**Calculated shear modulus, mean nearest-neighbour distance and bulk modulus for crystals of space group R-3 that contain oxygen**

For 16 crystals of space group R-3 that contain oxygen, we calculated the shear modulus, mean nearest-neighbour distance and bulk modulus with MACE-MPA-0+D3(BJ), using MACE. The results are collected in the table that follows.

| crystal | shear modulus (GPa) | mean nearest-neighbour distance (Å) | bulk modulus (GPa) |
|---|---|---|---|
| Ba6Na2TaBiO12 | 40.3 | 2.272 | 82 |
| LaTaSn2O6 | 15.8 | 2.125 | 79 |
| CaZrO3 | 53.0 | 2.112 | 121 |
| ScInO3 | 71.6 | 2.089 | 168 |
| TaNbAg2O6 | 69.0 | 2.083 | 180 |
| La2MnCdO6 | 22.9 | 2.046 | 141 |
| La2ScAlO6 | 79.4 | 2.029 | 182 |
| NaTaO3 | 44.7 | 2.011 | 84 |
| Ce2AlGaO6 | 78.2 | 2.008 | 178 |
| NaNbO3 | 38.9 | 2.000 | 76 |
| GaInO3 | 74.6 | 1.994 | 180 |
| Li2TaNbO6 | 96.5 | 1.984 | 147 |
| ScGaO3 | 76.6 | 1.976 | 189 |
| AlInO3 | 91.4 | 1.937 | 197 |
| ScAlO3 | 99.4 | 1.921 | 203 |
| Li2NbVO6 | 88.9 | 1.919 | 146 |

Of all the crystals in the table, Ba6Na2TaBiO12 has the largest mean nearest-neighbour distance, at 2.272 Å, and Li2NbVO6 has the smallest, at 1.919 Å. On the whole, the shear modulus and the mean nearest-neighbour distance move in opposite directions: where the shear modulus is higher, the mean nearest-neighbour distance is usually smaller. The tendency does not hold everywhere. Compared with NaNbO3, ScInO3 has a higher shear modulus (71.6 GPa against 38.9 GPa) but a larger mean nearest-neighbour distance (2.089 Å against 2.000 Å). A further exception appears with CaZrO3 and La2MnCdO6. The shear modulus of CaZrO3 is higher, at 53.0 GPa compared with 22.9 GPa for La2MnCdO6, but its mean nearest-neighbour distance, 2.112 Å, is larger than that of La2MnCdO6, which is 2.046 Å. Along ScAlO3 1.921 Å, ScGaO3 1.976 Å, ScInO3 2.089 Å, which differ only in one element taken from successive rows of the same group, the mean nearest-neighbour distance increases throughout. Calculations of this kind do not show whether all of these crystals can actually be made, and some of them exist only on paper.